## Calculated volume per atom, band gap and density of crystals that contain chlorine

Calculations with PBE+D4 in CP2K gave the volume per atom, band gap and density listed here for 9 crystals that contain chlorine.

```
crystal	structure	volume per atom (Å³)	band gap (eV)	density (g/cm³)
AuBiCl4	C2/m	28.8	1.1	5.3
LiAg4Cl5	C2/m	20.4	1.3	5.0
NaLiAg8Cl10	P-1	21.0	1.3	4.9
AgBiCl4	C2/m	27.5	1.7	4.6
CuBiCl4	C2/m	25.5	0.7	4.5
KAgCl2	P4/mmm	25.8	1.5	3.5
AlGaCl6	C2	22.7	3.6	2.8
CaCl2	fluorite	25.0	4.9	2.5
KCl	CsCl type	27.3	5.0	2.3
```

The volume per atom ranged from 20.4 Å³ for LiAg4Cl5 to 28.8 Å³ for AuBiCl4. We saw no clear link between the volume per atom and the band gap of these crystals. The mean volume per atom was 27.3 Å³ for the 3 crystals that contain bismuth, against 23.7 Å³ for the rest. With PBE+D4, calculated band gaps tend to come out smaller than measured values.